The table below gives the volumes per atom of 15 crystals of three elements, which I calculated with PBE in VASP 6.6.1. The mean atomic mass needs no calculation. I derived it from the formula of each crystal.

| crystal | volume per atom (Å³) | mean atomic mass (u) |
|---|---|---|
| MgZn2O3 (P3m1) | 12.3 | 34 |
| Zn3CuO4 (Amm2) | 12.3 | 40 |
| YScN2 (I4_1/amd) | 13.2 | 40 |
| Y2AlN3 (Immm) | 12.9 | 41 |
| Ga2CO (P-6m2) | 12.0 | 42 |
| LaCo4P12 (Im-3) | 14.1 | 44 |
| BaFe4B (Pnma) | 14.6 | 62 |
| Ge4TeS3 (Pm-3m) | 22.2 | 64 |
| Nd2Fe4Co13 (R3m) | 13.2 | 67 |
| VW3Si8 (Immm) | 13.5 | 69 |
| NiCu2Ag (F-43m) | 13.2 | 73 |
| YCuAs2 (P4/nmm) | 19.0 | 76 |
| HgSn2N2 (P4mm) | 21.1 | 93 |
| PtIrSi2 (Pmm2) | 14.3 | 111 |
| Hg4Te3S (Cmmm) | 29.0 | 152 |

The volume per atom is largest for Hg4Te3S and smallest for Ga2CO. I see a general tendency for volume per atom and mean atomic mass to increase together. BaFe4B goes against this. Its volume per atom is larger than that of NiCu2Ag (14.6 Å³ against 13.2 Å³), yet its mean atomic mass is lower (62 u against 73 u). I find a mean volume per atom of 12.2 Å³ for the 3 crystals that contain oxygen and of 16.7 Å³ for the remainder.